# Calculated lattice parameter a and density of crystals with the fluorite structure

For 7 crystals with the fluorite structure we compute the lattice parameter a and density with PBEsol in VASP 6.6.1. The table gives the values. The mean atomic mass does not come from the calculations. It follows from the formula.

| crystal | mean atomic mass (u) | a (Å) | density (g/cm³) |
|---|---|---|---|
| AgB2 | 43.2 | 5.10 | 6.5 |
| CdF2 | 50.1 | 5.39 | 6.4 |
| CdH2 | 38.1 | 5.02 | 6.0 |
| TcP2 | 53.0 | 5.66 | 5.8 |
| ZrH2 | 31.1 | 4.76 | 5.7 |
| SiGe2 | 57.8 | 6.13 | 5.0 |
| TiO2 | 26.6 | 4.78 | 4.9 |

The table shows a tendency for the mean atomic mass to increase with the lattice parameter a. TiO2 departs from this tendency. Its lattice parameter a is larger than that of ZrH2 (4.78 Å against 4.76 Å), but its mean atomic mass is lower (26.6 u against 31.1 u). The largest value of the lattice parameter a belongs to SiGe2 (6.13 Å) and the smallest to ZrH2 (4.76 Å).